The table below lists the maximum gap near the Fermi level, distance to the site's neighbours and change in volume per atom of 10 oxygen-doped crystals, as calculated with PBEsol in VASP 6.6.1.

\begin{tabular}{lrrrrr}
\hline
crystal & crystal structure & defect & max. gap near the Fermi level (eV) & mean distance to neighbours (Å) & change in volume (\%) \\
\hline
GaAl3N4 & Pm-3m & O-doped, cell of 32 atoms & 1.7 & 2.12 & 1.88 \\
MnS & R-3m & O-doped, cell of 28 atoms & 0.4 & 2.24 & -2.76 \\
Ga3InN4 & P3m1 & O-doped, cell of 32 atoms & 0.6 & 2.10 & 0.26 \\
GaN & wurtzite & O-doped, cell of 36 atoms & 1.6 & 2.02 & 1.24 \\
Ge3N4 & P31c & O-doped, cell of 28 atoms & 1.6 & 1.92 & 1.87 \\
AgGaS2 & I-42d & O-doped, cell of 32 atoms & 0.8 & 2.17 & -2.66 \\
Mg2PCl & P-6m2 & O-doped, cell of 32 atoms & 1.3 & 2.14 & -2.53 \\
K2NaCl3 & P-3m1 & O-doped, cell of 24 atoms & 3.9 & 2.92 & -2.77 \\
AlGa2N3 & P3m1 & O-doped, +4.5\% biaxial strain in the (0001) plane, cell of 24 atoms & 1.4 & 2.05 & 0.39 \\
Ca3AsCl3 & Pm-3m & O-doped, cell of 28 atoms & 1.9 & 2.34 & -2.07 \\
\hline
\end{tabular}

As the change in volume per atom increases, the distance to the site's neighbours mostly decreases. Not every pair follows this pattern. For O-doped GaAl3N4 the change in volume per atom is 1.88 % and for O-doped GaN it is 1.24 %, so O-doped GaAl3N4 has the larger change in volume per atom, yet the distance to the site's neighbours of O-doped GaAl3N4, 2.12 Å, is larger than the 2.02 Å of O-doped GaN.